This table gives calculated values of surface energy and work function for 12 films with (10-10) faces. The calculations were done with PBEsol in CP2K.

| crystal | crystal structure | film | surface energy (J/m²) | work function (eV) |
|---|---|---|---|---|
| InCuO2(10-10) | R-3m | 3.8 Å | 1.32 | 5.537 |
| Pd(10-10) | hcp | 9.4 Å | 1.72 | 5.278 |
| WN(10-10) | wurtzite | 5.0 Å | 1.47 | 5.181 |
| VP(10-10) | NiAs type | 5.3 Å | 1.94 | 5.087 |
| WB2(10-10) | P6_3/mmc | 5.0 Å | 3.18 | 4.777 |
| HfTa2C3(10-10) | P-3m1 | 11.0 Å | 4.19 | 4.562 |
| Bi2Se(10-10) | P-3m1 | 10.8 Å | 0.47 | 4.322 |
| Ti2NbAl3(10-10) | P-3m1 | 3.9 Å | 2.05 | 4.257 |
| YAl2N3(10-10) | P-3m1 | 10.8 Å | 2.77 | 3.875 |
| Nb2CN(10-10) | P-3m1 | 10.4 Å | 2.67 | 3.554 |
| LiCd(10-10) | R-3m | 3.5 Å | 0.69 | 3.437 |
| Sr(10-10) | hcp | 10.8 Å | 0.38 | 2.450 |

Of the crystals in the table, InCuO2(10-10) has the largest work function, at 5.537 eV, and Sr(10-10) has the smallest, at 2.450 eV. If you compare the surface energy with the work function, you will not find any clear pattern here.